Distance to the site's neighbours and change in volume per atom of point defects in crystals that contain cadmium

For this table I ran the unnamed code with r2SCAN on 10 point defects in crystals that contain cadmium and took their distance to the site's neighbours and change in volume per atom from the output.

| crystal | crystal structure | defect | mean distance to neighbours (Å) | change in volume (%) |
|---|---|---|---|---|
| MgZnCdTe3 | P3m1 | In-doped, cell of 24 atoms | 2.96 | 3.20 |
| Zn5CdTe6 | Cm | I-doped, cell of 24 atoms | 2.89 | 2.41 |
| Cd2Sn2Sb3P | C2 | 25% Bi | 3.01 | 2.00 |
| CdCu2GeTe4 | I-42m | In-doped, cell of 40 atoms | 2.84 | 0.91 |
| Cd4TeS3 | R-3m | In-doped, cell of 32 atoms | 2.73 | 0.70 |
| MgCdSn2O6 | R3 | Nb-doped, cell of 40 atoms | 2.02 | 0.55 |
| CdTe | zinc blende | 6.25% Nb | 2.78 | 0.36 |
| GaCd2AgTe4 | I-42m | Zn-doped, cell of 32 atoms | 2.65 | -0.44 |
| Zn2Cd2SeS3 | R3m | Au-doped, cell of 48 atoms | 2.48 | -0.90 |
| CdS | zinc blende | Ir-doped, cell of 32 atoms | 2.38 | -1.39 |

- There is a loose tendency for crystals with a larger change in volume per atom to have a larger distance to the site's neighbours too.
- I'd point out Nb-doped MgCdSn2O6 and Zn-doped GaCd2AgTe4 as a counterexample. Nb-doped MgCdSn2O6 has a change in volume per atom of 0.55 % and Zn-doped GaCd2AgTe4 one of -0.44 %, while their distances to the site's neighbours are 2.02 Å and 2.65 Å, so the distance to the site's neighbours of Nb-doped MgCdSn2O6 is smaller.
- For the 6 crystals that contain tellurium I get a mean distance to the site's neighbours of 2.81 Å, against 2.47 Å for all the others.